Point defects in crystals that contain selenium compared by maximum atomic spin moment and substitution energy

Unnamed-code calculations with r2SCAN gave the maximum atomic spin moment and substitution energy of the 6 point defects in crystals that contain selenium in the table.

```
crystal      crystal structure                      defect  max. spin moment of an atom (μB)  substitution energy (eV)
BeSe               zinc blende  Bi-doped, cell of 54 atoms                              0.18                      4.41
MgCdSeS                   Pmm2  As-doped, cell of 32 atoms                              0.35                      2.85
Ga2AgAsSe2               I-4m2  Sn-doped, cell of 30 atoms                              0.15                      1.33
MgZn6Te2Se5                R3m  Fe-doped, cell of 42 atoms                              3.37                      1.27
CdSe                  wurtzite  Cr-doped, cell of 36 atoms                              3.65                      1.00
Cd4SeS3                   Pmm2  Mn-doped, cell of 32 atoms                              4.24                     −0.56
```

- In this table, a larger maximum atomic spin moment usually comes with a lower substitution energy.
- An exception: Bi-doped BeSe has a larger maximum atomic spin moment than Sn-doped Ga2AgAsSe2 (0.18 μB against 0.15 μB), yet its substitution energy is higher (4.41 eV against 1.33 eV).
- The substitution energy is highest for Bi-doped BeSe (4.41 eV) and lowest for Mn-doped Cd4SeS3 (−0.56 eV).

All defects are neutral. Defect energies refer to exchange of atoms with the pure elements.